**Record of change in volume per atom and distance to the site's neighbours for point defects in crystals that contain silicon**

Runs in SevenNet 0.13.0 with SevenNet-l3i5 gave the change in volume per atom and distance to the site's neighbours of the 11 point defects in crystals that contain silicon listed in the table.

| crystal | crystal structure | defect | change in volume (%) | mean distance to neighbours (Å) |
|---|---|---|---|---|
| Si2SnO6 | C2 | Al-doped, cell of 36 atoms | -1.35 | 1.764 |
| SiGe3 | Pmm2 | P-doped, −3% biaxial strain in the (100) plane, cell of 64 atoms | -0.10 | 2.367 |
| Si3Ge7Sn2 | P3m1 | 25% In | 0.21 | 2.681 |
| Li2Si | R-3m | 6.25% Ag | 0.46 | 2.986 |
| Co3NiSi8 | Cmmm | 3.12% Ge | 0.49 | 2.365 |
| HfPtSi2 | Pmc2_1 | 12.5% Au, −1.2% biaxial strain in the (010) plane | 0.59 | 2.696 |
| SiO2 | rutile | F-doped, cell of 24 atoms | 0.85 | 1.959 |
| Si3Ge2Sn2C3 | R3m | Bi-doped, cell of 40 atoms | 1.15 | 2.296 |
| CoNi3Si8 | Cmmm | Li-doped, cell of 24 atoms | 1.92 | 2.470 |
| SiGe | Amm2 | 25% Al, −1.2% biaxial strain in the (100) plane | 1.97 | 2.478 |
| SiGePbC | P3m1 | 11.1% Sb | 2.08 | 2.592 |

In this table, knowing the change in volume per atom of a crystal said little about its distance to the site's neighbours. Of the crystals in the table, Li2Si with 6.25% Ag had the largest distance to the site's neighbours (2.986 Å) and Al-doped Si2SnO6 the smallest distance to the site's neighbours (1.764 Å).